# Lattice parameter a, elastic constant C11 and elastic constant C12 in crystals of space group P4/nmm

With PET-OMat-S+D3(BJ) in UPET 0.3.1, we calculate the lattice parameter a, elastic constant C11 and elastic constant C12 of 12 crystals of space group P4/nmm and list them below. We obtain the mean atomic mass from the formula alone, not from the calculations.

```
crystal,a (Å),C11 (GPa),mean atomic mass (u),C12 (GPa)
Bi2S2O,3.944,136,100,82
LaClO,4.097,129,63,52
Bi2Se2O,4.041,121,118,75
TiBrCl,4.523,104,54,72
CaLiSb,4.464,94,56,14
Bi2Te2O,4.200,83,138,51
KCdP,4.427,73,61,17
PbO,4.031,67,112,61
RbCdP,4.488,64,76,13
CsCdP,4.528,58,92,13
RbMgSb,4.839,52,77,9
CsMgSb,4.896,45,93,9
```

The series Bi2S2O 82 GPa, Bi2Se2O 75 GPa, Bi2Te2O 51 GPa changes one element down a group, and the elastic constant C12 drops with each step. Where the elastic constant C11 is higher, the elastic constant C12 tends to be higher too.

CaLiSb and PbO break the tendency. The elastic constant C11 is higher for CaLiSb (94 GPa, against 67 GPa), while the elastic constant C12 is lower for CaLiSb (14 GPa, against 61 GPa). Compare also LaClO and TiBrCl: the elastic constant C11 is 129 GPa for LaClO and 104 GPa for TiBrCl, so LaClO has the higher elastic constant C11. The elastic constant C12, however, is lower for LaClO (52 GPa) than for TiBrCl (72 GPa). Splitting the table, we find a mean elastic constant C12 of 64 GPa among the 5 crystals that contain oxygen and 21 GPa among the remaining ones.